For 6 films with (11-20) faces I calculated the electron affinity, ionisation energy and band gap with PBEsol, using GPAW 26.7.0. The results are in the table.

```
crystal         crystal structure                    film  electron affinity (eV)  ionisation energy (eV)  band gap (eV)
ZnPtAs2(11-20)                R3m                   4.0 Å                    4.61                   4.954            0.3
Mg3P2(11-20)                P-3m1                  12.4 Å                    3.39                   4.316            0.9
AlIn3P4(11-20)               P3m1                  10.2 Å                    3.93                   5.399            1.5
LiGaS2(11-20)                   –   8 Å, S at the surface                    3.90                   5.940            2.0
SiC(11-20)               wurtzite         4.6 Å, H-capped                    1.99                   5.484            3.5
CsKBr2(11-20)                   –  7 Å, Cs at the surface                    1.55                   5.434            3.9
```

Sorting by band gap roughly reverses the order by electron affinity, since larger band gaps tend to come with smaller electron affinities. I note AlIn3P4(11-20) against Mg3P2(11-20) as an exception: the band gap is 1.5 eV vs. 0.9 eV, so the band gap of AlIn3P4(11-20) is larger, while its electron affinity, 3.93 eV, is larger than the 3.39 eV I get for Mg3P2(11-20). I get the largest band gap for CsKBr2(11-20), at 3.9 eV, and the smallest band gap for ZnPtAs2(11-20), at 0.3 eV.